The table lists the density and volume per atom of 12 crystals of space group I4/mmm that contain palladium, calculated with PBE in the unnamed code. The calculations do not produce the mean atomic mass. It comes directly from the chemical formula.

```
crystal,density (g/cm³),volume per atom (Å³),mean atomic mass (u)
Pd2Bi,12.23,19.1,141
Pd2Re,14.68,15.0,133
Pd4Pt,12.54,16.4,124
AgPd2,9.20,19.3,107
Sr2Pd2Ge,5.63,27.2,92
CaPd3,8.40,17.8,90
ZrPdSe4,5.59,25.4,86
LuPd2O2,9.04,15.4,84
Pd2Cl,7.46,18.4,83
CePd2Si2,7.66,17.8,82
CuPd2F,7.87,15.6,74
K2BePd2,3.49,28.6,60
```

A larger volume per atom tends to go with a lower density in this table. Counter to this tendency, the density of Pd2Bi (12.23 g/cm³) is higher than that of CuPd2F (7.87 g/cm³), even though the volume per atom of Pd2Bi is larger (19.1 Å³ vs 15.6 Å³). Density equals the mean atomic mass over the volume per atom. For Pd2Bi the mean atomic mass is 141 u, for CuPd2F it is 74 u, and this gap is large enough that Pd2Bi ends up denser despite its larger volume per atom. A further exception is AgPd2. Compared with CePd2Si2, it shows a larger volume per atom (19.3 Å³ versus 17.8 Å³) but a density that is higher (9.20 g/cm³ versus 7.66 g/cm³). The higher density of AgPd2 comes from the mass of its atoms. They average 107 u, compared with 82 u in CePd2Si2, which outweighs the larger volume per atom of AgPd2. The volume per atom ranges from 15.0 Å³ for Pd2Re to 28.6 Å³ for K2BePd2.